## Exercise: mean nearest-neighbour distance, energy above the bulk, layer spacing and density of states near the Fermi level for sheets that contain selenium

Below are 19 sheets that contain selenium. For each one the mean nearest-neighbour distance, energy above the bulk, layer spacing and density of states near the Fermi level were calculated with rev-vdW-DF2, using VASP.

```
crystal,form,mean nearest-neighbour distance (Å),energy above the bulk (J/m²),layer spacing (Å),DOS within 0.2 eV of the Fermi level (states/eV per atom)
CrPt3Se8,2 layers,2.516,0.52,5.1432,0.3
PtSeS,5 layers,2.459,0.51,4.9439,0.2
PtSe2,3 layers,2.531,0.46,5.0732,0.2
MnFeSe2,2 layers,2.356,0.42,5.7187,0.9
NbTeSe,3 layers,2.673,0.42,6.7259,1.0
TiSe2,4 layers,2.554,0.42,6.0458,0.3
TiPtTeSe3,2 layers,2.520,0.42,6.0936,0.2
TiMnSe3,2 layers,2.536,0.41,9.2738,0.7
TiPtTe2Se2,3 layers,2.557,0.41,6.0872,0.3
Nb2PdSe3S3,2 layers,2.452,0.39,6.0229,0.2
TiSnTe2Se2,2 layers,2.665,0.36,6.4852,0.4
TaSnSe4,2 layers,2.610,0.33,6.0336,0.4
CdSnTeSe,2 layers,2.783,0.32,8.1396,0.2
ZrSnSe4,2 layers,2.702,0.32,6.2054,0.2
Sn2TeSe2S,2 layers,2.716,0.31,6.1823,0.2
Bi3Se4,2 layers,2.923,0.31,12.5259,0.4
ZrSnSe2S2,2 layers,2.599,0.31,6.0492,0.2
FeBi2Se4,2 layers,2.768,0.31,12.8088,0.5
TiSnSe2S2,2 layers,2.511,0.29,6.0018,0.2
```

Sort the crystals by mean nearest-neighbour distance. The layer spacing then mostly grows as well. So a larger mean nearest-neighbour distance tends to mean a larger layer spacing. Not every pair follows the trend. Take Sn2TeSe2S and TiMnSe3, with a mean nearest-neighbour distance of 2.716 Å and 2.536 Å. The layer spacing values are 6.1823 Å and 9.2738 Å. So the layer spacing of Sn2TeSe2S is smaller, against the trend. Compare TiPtTeSe3 with TiMnSe3. The mean nearest-neighbour distance is almost equal, 2.520 Å and 2.536 Å. But the layer spacing is 6.0936 Å for TiPtTeSe3 and 9.2738 Å for TiMnSe3.